For 8 oxygen interstitials, we report the defect formation energy and gap between filled and empty levels as obtained from calculations with PBE, run in GPAW.

```
crystal,crystal structure,defect,defect formation energy (eV),gap between filled and empty levels (eV)
ZnO,rock salt,"O interstitial, cell of 33 atoms",4.3,0.905
SiGeO4,Cmmm,"O interstitial, cell of 25 atoms",4.0,2.662
TeO2,P4_32_12,"O interstitial, cell of 25 atoms",2.8,2.139
SnO2,P4_2/mnm,"O interstitial, cell of 25 atoms",2.4,0.787
ZnTe,zinc blende,"O interstitial, cell of 33 atoms",-0.3,1.141
PbTe,rock salt,"O interstitial, cell of 33 atoms",-0.6,0.649
Mg2Cd2SeS3,Cmmm,"O interstitial, −1% biaxial strain in the (010) plane, cell of 33 atoms",-0.8,0.835
NaH,I4/mmm,"O interstitial, +1% biaxial strain in the (001) plane, cell of 33 atoms",-3.4,3.706
```

The gap between filled and empty levels ranges from 0.649 eV for the O interstitial in PbTe up to 3.706 eV for the O interstitial in NaH. There is no evident connection between the gap between filled and empty levels and the defect formation energy of the crystals listed here.